**Data for crystals of space group P4/mmm: electron–phonon coupling constant, basal-plane Drude plasma energy, formation energy and basal-plane product of resistivity and mean free path**

This table holds calculated electron–phonon coupling constant, basal-plane Drude plasma energy, formation energy and basal-plane product of resistivity and mean free path for 11 crystals of space group P4/mmm. I ran the calculations in the unnamed code at the PBEsol level.

<table>
<tr><th>crystal</th><th>electron–phonon coupling λ</th><th>basal-plane Drude plasma energy (eV)</th><th>formation energy (eV/atom)</th><th>basal-plane product of resistivity and mean free path (×10⁻¹⁶ Ω m²)</th></tr>
<tr><td>TaNb3</td><td>1.2</td><td>8.7</td><td>−0.0042</td><td>4.2</td></tr>
<tr><td>Nb3AlRu2</td><td>0.8</td><td>5.0</td><td>−0.2010</td><td>8.2</td></tr>
<tr><td>AgIr2W</td><td>0.6</td><td>7.7</td><td>0.0021</td><td>5.4</td></tr>
<tr><td>CuIr</td><td>0.6</td><td>8.1</td><td>0.2893</td><td>4.0</td></tr>
<tr><td>In4AgAu</td><td>0.4</td><td>7.5</td><td>−0.1414</td><td>10.8</td></tr>
<tr><td>Ti3Zn2W</td><td>0.4</td><td>4.1</td><td>−0.1732</td><td>9.8</td></tr>
<tr><td>CoMoSi4</td><td>0.4</td><td>4.4</td><td>−0.4211</td><td>16.6</td></tr>
<tr><td>Al2CuRu</td><td>0.3</td><td>5.9</td><td>−0.5110</td><td>12.0</td></tr>
<tr><td>TaW2Mo3</td><td>0.2</td><td>7.4</td><td>−0.0995</td><td>7.9</td></tr>
<tr><td>Ta2WMo3</td><td>0.2</td><td>7.3</td><td>−0.1561</td><td>8.0</td></tr>
<tr><td>TaAl2Cu</td><td>0.2</td><td>4.9</td><td>−0.2562</td><td>16.4</td></tr>
</table>

In this table the highest formation energy belongs to CuIr, with 0.2893 eV/atom, and the lowest formation energy to Al2CuRu, with −0.5110 eV/atom. Where the basal-plane product of resistivity and mean free path is larger, the formation energy tends to be lower.

One deviation concerns In4AgAu and Nb3AlRu2: with 10.8 ×10⁻¹⁶ Ω m² against 8.2 ×10⁻¹⁶ Ω m², In4AgAu has the larger basal-plane product of resistivity and mean free path, yet its formation energy, −0.1414 eV/atom, is higher than the −0.2010 eV/atom of Nb3AlRu2. The 3 crystals that contain aluminium have a mean formation energy of −0.3227 eV/atom, the others one of −0.0880 eV/atom.